For 12 crystals that contain tungsten, the formation energy and volume per atom were calculated with PBE using the unnamed code, and the results are given below. Unlike the other columns, the mean atomic mass comes directly from the formula, not from the calculations.

| crystal | structure | mean atomic mass (u) | formation energy (eV/atom) | volume per atom (Å³) |
|---|---|---|---|---|
| TiWN2 | R-3m | 65 | -0.793 | 9.9 |
| WMo3N4 | P2/m | 66 | -0.342 | 10.1 |
| Li6WSiTe8 | P-42m | 80 | -0.497 | 36.6 |
| WO3 | Pbca | 58 | -2.171 | 14.3 |
| WGe | P2_13 | 128 | 0.124 | 15.7 |
| W2MoN3 | P3m1 | 84 | -0.094 | 11.9 |
| TaWS8 | P422 | 62 | -0.372 | 18.8 |
| AlWB | Cmcm | 74 | -0.303 | 11.7 |
| WO3 | P4/ncc | 58 | -2.166 | 14.2 |
| CsScW2O8 | P-3m1 | 56 | -2.557 | 21.2 |
| W2TeO9 | Imma | 53 | -1.668 | 15.1 |
| HfWO4 | C2/m | 71 | -2.482 | 12.9 |

The formation energy ranges from -2.557 eV/atom for CsScW2O8 to 0.124 eV/atom for WGe. Where the mean atomic mass is higher, the formation energy is usually higher too. HfWO4 has a higher mean atomic mass than TaWS8 (71 u against 62 u), yet its formation energy is lower: -2.482 eV/atom against -0.372 eV/atom. Likewise, Li6WSiTe8 has a higher mean atomic mass than WMo3N4, with 80 u against 66 u, and yet the formation energy of Li6WSiTe8, at -0.497 eV/atom, is lower than the value of -0.342 eV/atom for WMo3N4. The mean formation energy is -2.209 eV/atom among the 5 crystals that contain oxygen and -0.325 eV/atom among the others. Compared with measurement, PBE usually gives slightly larger volumes and therefore slightly lower densities.